### Computed band gaps for crystals of four elements

For 7 crystals of four elements, the table gives band gaps as calculated with WC in Quantum ESPRESSO 7.5. The crystal structures were relaxed beforehand with another method, PBE. Unlike the other columns, the mean atomic mass comes from the formula, not from the calculations.

```
crystal     structure  mean atomic mass (u)  band gap (eV)
NiPt2IrGe2      P-4m2                   131           0.00
Cs3BiSbI9        P3m1                   134           1.76
BaCaZr2O6        Amm2                    46           3.35
Ga2InAsP2       I-4m2                    65           0.39
RbLaZr2O6        Amm2                    50           3.15
TaNbAl2O8          Cm                    38           3.17
MnFe2CoNi8       P4mm                    58           0.00
```

On average, the band gap is 3.22 eV for the 3 crystals that contain oxygen and 0.54 eV for the others. On the whole, the crystals with a larger band gap are those with a lower mean atomic mass, with some exceptions. Cs3BiSbI9 runs against this: its band gap is larger than that of MnFe2CoNi8 (1.76 eV against 0.00 eV), yet its mean atomic mass, 134 u, is higher than the 58 u of MnFe2CoNi8.